### Point defects in crystals that contain indium, calculated maximum shift of a host atom, outward shift of the neighbours and defect formation energy

The table holds maximum shift of a host atom, outward shift of the neighbours and defect formation energy for 14 point defects in crystals that contain indium. The values come from PET-OMat-S calculations run in UPET 0.3.1.

```
crystal	crystal structure	defect	max. shift of a host atom (Å)	mean outward shift of neighbours (Å)	defect formation energy (eV)
Cr6InSi	Pm-3	Si-on-In antisite, cell of 32 atoms	0.11	-0.11	-3.098
MgIn4CdSe8	F-43m	Mg-on-In antisite, cell of 28 atoms	0.11	-0.04	-0.876
In5AgSe4S4	P-42m	S-on-Se antisite, cell of 28 atoms	0.08	-0.05	-0.024
GaIn2SbAs2	P-3m1	Sb vacancy, −0.8% biaxial strain in the (0001) plane, cell of 23 atoms	0.57	0.07	0.048
InBi2SbTe6	–	Sb-on-Bi antisite (site 1 of 2), sheet, cell of 20 atoms	0.11	-0.06	0.210
Al4InAs2P3	R3m	As-on-P antisite (next to 4 Al), cell of 40 atoms	0.07	0.06	0.239
Ga5InN6	P3m1	N vacancy (site 2 of 6), cell of 47 atoms	0.22	-0.04	0.558
MgZrInC	P-6m2	In-on-Mg antisite, cell of 32 atoms	0.05	0.02	0.871
ScAlInAs3	P3m1	Al-on-As antisite (next to 3 In and 3 Sc), cell of 24 atoms	0.11	0.10	1.885
In3AsP2	Pmm2	In-on-As antisite, cell of 24 atoms	0.15	0.13	2.083
Ga3InSb4	Amm2	Sb vacancy (next to 4 Ga), cell of 31 atoms	0.60	-0.03	2.607
Al2Ga2InN5	R3m	In-on-Al antisite (site 2 of 2), cell of 30 atoms	0.21	0.20	2.964
Al3InN4	P3m1	N vacancy (site 1 of 8), cell of 47 atoms	0.26	-0.01	3.595
Al5GaIn2N8	P3m1	Al vacancy (site 5 of 5), cell of 47 atoms	0.38	0.34	8.471
```

- Defect formation energy and outward shift of the neighbours tend to rise together in this table.
- The Sb vacancy in Ga3InSb4 and the Sb vacancy in GaIn2SbAs2 do not fit. The defect formation energy is higher for the Sb vacancy in Ga3InSb4 (2.607 eV against 0.048 eV), while the outward shift of the neighbours of the Sb vacancy in Ga3InSb4 is smaller (-0.03 Å against 0.07 Å).
- The N vacancy in Al3InN4 and the Al-on-As antisite in ScAlInAs3 also break the trend. The N vacancy in Al3InN4 has the higher defect formation energy, 3.595 eV against 1.885 eV, yet its outward shift of the neighbours is smaller than that of the Al-on-As antisite in ScAlInAs3, -0.01 Å against 0.10 Å.

The defects are neutral, and their energies refer to atoms exchanged with the pure elements.